The effective electron masses of 17 crystals that contain aluminium were determined by r2SCAN+D3(BJ) calculations in GPAW and are presented below. Prior to these calculations, all structures had been relaxed using PBE. The mean atomic mass listed in the table is derived from the composition rather than from the calculations.

\begin{tabular}{lrrr}
\hline
crystal & structure & electron mass (mₑ) & mean atomic mass (u) \\
\hline
MgZnAl4O8 & F-43m & 0.37 & 23.3 \\
Al2AsP & P3m1 & 0.37 & 40.0 \\
GaAlP2 & P3m1 & 0.36 & 39.7 \\
Al2CS & R3m & 0.33 & 24.5 \\
Al3As2P & P3m1 & 0.33 & 43.6 \\
AlP & wurtzite & 0.32 & 29.0 \\
AlInO3 & R3c & 0.30 & 38.0 \\
GaAlN2 & P3m1 & 0.25 & 31.2 \\
AlGaInN3 & Cm & 0.18 & 42.3 \\
Al3SbAs2 & P3m1 & 0.13 & 58.8 \\
Al2In2SbAs2P & Pmm2 & 0.09 & 73.3 \\
GaAlAs2 & P3m1 & 0.08 & 61.6 \\
Al2In2SbAs2P & Pm & 0.08 & 73.3 \\
Al4GaInSb6 & P3m1 & 0.07 & 85.3 \\
GaAlSb2 & P3m1 & 0.07 & 85.1 \\
AlGaInAs3 & Cm & 0.06 & 72.7 \\
AlGa5As6 & C222 & 0.05 & 68.8 \\
\hline
\end{tabular}

The series GaAlN2 0.25 mₑ, GaAlP2 0.36 mₑ, GaAlAs2 0.08 mₑ, GaAlSb2 0.07 mₑ, which differs only in one element of the same group, shows no uniform trend in effective electron mass. Crystals with a higher mean atomic mass tend to have a smaller effective electron mass.

A counterexample is given by Al2AsP and AlP. With a mean atomic mass of 40.0 u, Al2AsP exceeds AlP (29.0 u) in this respect, but its effective electron mass, 0.37 mₑ, is larger than the 0.32 mₑ found for AlP. A comparable exception arises for Al3As2P and GaAlN2. The higher mean atomic mass belongs to Al3As2P (43.6 u, compared with 31.2 u for GaAlN2), but the effective electron mass of Al3As2P, 0.33 mₑ, is larger than that of GaAlN2, 0.25 mₑ. Crystals that contain antimony, 5 in number, show a mean effective electron mass of 0.09 mₑ, whereas the others show a mean of 0.25 mₑ.